Table of transverse speed of sound, formation energy, minimum optical phonon frequency and lattice parameter a for crystals with the half-Heusler structure that contain tin

We calculated the transverse speed of sound, formation energy, minimum optical phonon frequency and lattice parameter a of 7 crystals with the half-Heusler structure that contain tin. The method was PBEsol, and the program was SIESTA 5.4.2.

```
crystal  transverse speed of sound (km/s)  formation energy (eV/atom)  min. optical phonon at Γ (cm⁻¹)  a (Å)
LuAuSn                                2.0                       −0.80                              132  6.561
InNiSn                                2.3                       −0.16                              148  6.158
ScAuSn                                2.2                       −0.77                              161  6.432
InAuSn                                1.3                       −0.15                              119  6.630
LiScSn                                2.7                       −0.38                              170  6.271
KInSn                                 1.8                       −0.12                              118  7.318
InPtSn                                1.7                       −0.46                              136  6.439
```

The table shows a trend. When the transverse speed of sound is higher, the lattice parameter a is mostly smaller. Compare LuAuSn and InPtSn: transverse speed of sound 2.0 km/s and 1.7 km/s, lattice parameter a 6.561 Å and 6.439 Å. Here the crystal with the higher transverse speed of sound has the larger lattice parameter a, against the trend. The transverse speed of sound is highest for LiScSn (2.7 km/s) and lowest for InAuSn (1.3 km/s). The mean transverse speed of sound is 1.8 km/s for the 4 crystals that contain indium, and 2.3 km/s for the rest.